The table below lists the density and volume per atom of 13 crystals of three elements, all calculated with PBEsol in GPAW.

\begin{tabular}{lrrr}
\hline
crystal & structure & density (g/cm³) & volume per atom (Å³) \\
\hline
Ta2VC2 & R-3m & 12.359 & 11.74 \\
ZrSi3Ge4 & P3m1 & 4.213 & 22.96 \\
Fe6PdPt & P4/mmm & 10.568 & 12.50 \\
NbCo2Ir & P4/mmm & 13.200 & 12.67 \\
Cu2AgSn & Pmn2\_1 & 9.554 & 15.37 \\
SnSiO4 & Cc & 3.517 & 16.59 \\
AlGa5P6 & Cm & 3.771 & 20.60 \\
NbMnC2 & Amm2 & 7.791 & 9.16 \\
InSn2N & P6\_3/mmc & 7.568 & 20.09 \\
Li2SnTe3 & Cc & 4.498 & 31.71 \\
Na2CdSe2 & Ibam & 4.084 & 25.72 \\
VMoSi2 & Pmmm & 6.286 & 13.41 \\
Sr3PbF8 & Pm-3m & 5.306 & 16.22 \\
\hline
\end{tabular}

The two ends of the range in density are marked by NbCo2Ir, with 13.200 g/cm³, and by SnSiO4, with 3.517 g/cm³. The density and the volume per atom broadly move in opposite directions. Where the density is higher, the volume per atom is usually smaller. Comparing Li2SnTe3 with SnSiO4 shows a departure from the tendency: Li2SnTe3 has the higher density (4.498 g/cm³ versus 3.517 g/cm³) but the larger volume per atom (31.71 Å³ versus 16.59 Å³). Why is Li2SnTe3 denser than SnSiO4, when its volume per atom is larger? The explanation lies in the masses: the atoms of Li2SnTe3 weigh 86 u on average, those of SnSiO4 only 35 u, and since density is mean atomic mass over volume per atom, this difference decides the outcome. The same kind of departure appears for NbCo2Ir and NbMnC2. The density is higher for NbCo2Ir than for NbMnC2 (13.200 g/cm³ and 7.791 g/cm³), and yet the volume per atom of NbCo2Ir is larger (12.67 Å³, compared with 9.16 Å³). The higher density of NbCo2Ir compared with NbMnC2 comes from its heavier atoms, with a mean atomic mass of 101 u against 43 u. This outweighs the larger volume per atom of NbCo2Ir, since density is mean atomic mass divided by volume per atom.